**Numerical experiment: minimum direct gaps of crystals of space group P-3m1**

LAK calculations in VASP 6.6.1 supplied the minimum direct gaps of the 13 crystals of space group P-3m1 in the following table. The structures used here come from an earlier relaxation carried out with PBE. The column of mean atomic mass derives from the formula alone, not from the calculations.

```
crystal,minimum direct gap (eV),mean atomic mass (u)
Na2LiF3,7.212,18.3
Sc2AlN3,2.529,26.5
AlGa2N3,3.358,34.7
YSc2N3,1.313,36.8
Sc2GaInO6,2.721,37.0
MoTe2O9,1.307,41.3
La2SO2,3.825,68.4
NaLiCu2Te2,1.469,68.7
KInBr2,3.158,78.4
Ca2PbBr6,4.041,85.2
KAuBr2,1.573,99.0
KTlBr2,3.758,100.8
Pb6SeS5,1.101,123.5
```

No clear relation between the minimum direct gap and the mean atomic mass appears in this table.